## Elemental crystals and their volume per atom and density

We calculated the volume per atom and density of 7 elemental crystals with PBE+rVV10. The runs were done in VASP. The table shows the results.

| crystal | structure | volume per atom (Å³) | density (g/cm³) |
|---|---|---|---|
| Sr | I4_1/amd | 54.00 | 2.7 |
| Te | R-3m | 32.27 | 6.6 |
| Pb | fcc | 31.04 | 11.1 |
| Ge | diamond | 23.49 | 5.1 |
| Mg | hcp | 22.79 | 1.8 |
| Ni | fcc | 10.77 | 9.0 |
| C | P6_3/mmc | 5.68 | 3.5 |

The density ranges from 1.8 g/cm³ for Mg to 11.1 g/cm³ for Pb. The volume per atom varies without a clear pattern as the density changes. Divide the mean atomic mass by the volume per atom to get the density. For u and Å³, the factor 1.6605 converts the result to g/cm³.